Using MACE 0.3.16 with MACE-MPA-0, the volume per atom, formation energy and density were computed for 15 crystals that contain tin. The table below summarises the results.

| crystal | structure | volume per atom (Å³) | formation energy (eV/atom) | density (g/cm³) |
|---|---|---|---|---|
| HfSnO4 | P-42_1m | 12.642 | -2.73 | 7.9 |
| Ba2NbSnO6 | P4/mmm | 14.770 | -2.62 | 6.5 |
| HfSnO4 | R-3m | 11.044 | -2.61 | 9.1 |
| MgAl2SnO6 | R32 | 9.878 | -2.52 | 4.9 |
| Zn2Sn3O8 | C2/m | 12.912 | -1.66 | 6.1 |
| ZnSnCl6 | R-3 | 25.200 | -1.02 | 3.3 |
| Ti2NiSn | Ama2 | 16.390 | -0.29 | 6.9 |
| Ti12GaIn2Sn | P-6m2 | 17.630 | -0.22 | 5.8 |
| Sc2AgSn | F-43m | 22.011 | -0.12 | 6.0 |
| SnSb2Te2S2 | I-4m2 | 28.924 | -0.07 | 5.6 |
| AgAu2Sn | F-43m | 19.653 | -0.03 | 13.1 |
| Cu2AuSn | P4/mmm | 16.162 | 0.00 | 11.4 |
| Ge3Sn | Cm | 26.130 | 0.04 | 5.3 |
| SiGe2Sn | P3m1 | 25.538 | 0.08 | 4.7 |
| SnPb | P4/mmm | 31.903 | 0.14 | 8.5 |

The volume per atom ranged from 9.878 Å³ for MgAl2SnO6 to 31.903 Å³ for SnPb. A larger volume per atom was usually found in the crystals whose formation energy was higher. This tendency did not hold for Cu2AuSn and ZnSnCl6. Although Cu2AuSn had the higher formation energy (0.00 eV/atom against -1.02 eV/atom), its volume per atom of 16.162 Å³ was smaller than the 25.200 Å³ of ZnSnCl6. Averaged over the 5 crystals that contain oxygen, the volume per atom was 12.249 Å³, and over the remaining ones 22.954 Å³. These calculations did not show whether all of the crystals could actually be made, and some of them existed only on paper.